# Calculated values of ionisation energy and electron affinity for sheets that contain hafnium

The following table reports calculated ionisation energy and electron affinity for 10 sheets that contain hafnium, obtained with LDA in SIESTA. The structures entering the calculations were taken from an earlier relaxation with PBE+D3(BJ).

\begin{tabular}{lrrr}
\hline
crystal & form & ionisation energy (eV) & electron affinity (eV) \\
\hline
HfPtSe4 & 2 layers & 5.52 & 5.1 \\
ZrHf3Se8 & 2 layers & 5.70 & 5.4 \\
Zr2HfSe6 & 2 layers & 5.70 & 5.4 \\
ZrHf2Se6 & 2 layers & 5.79 & 5.5 \\
ZrHf4S10 & 2 layers & 6.38 & 5.5 \\
HfS2 & 5 layers & 6.31 & 5.5 \\
ZrHfSnSe6 & single layer & 6.03 & 5.7 \\
Zr2HfSnSe8 & single layer & 5.87 & 5.8 \\
HfSe2 & parallel, Se over Se & 6.44 & 5.9 \\
HfSnS4 & 2 layers & 6.57 & 6.5 \\
\hline
\end{tabular}

Among the crystals considered, HfSnS4 has the largest electron affinity (6.5 eV), whereas HfPtSe4 has the smallest electron affinity (5.1 eV). A larger electron affinity is, for most of the crystals, accompanied by a higher ionisation energy.

Comparing Zr2HfSnSe8 and ZrHf4S10 shows a deviation from this behaviour, since Zr2HfSnSe8 combines a larger electron affinity (5.8 eV against 5.5 eV) with an ionisation energy that is lower (5.87 eV against 6.38 eV). Averaged over the 3 crystals that contain tin, the electron affinity is 6.0 eV, against 5.5 eV for the others.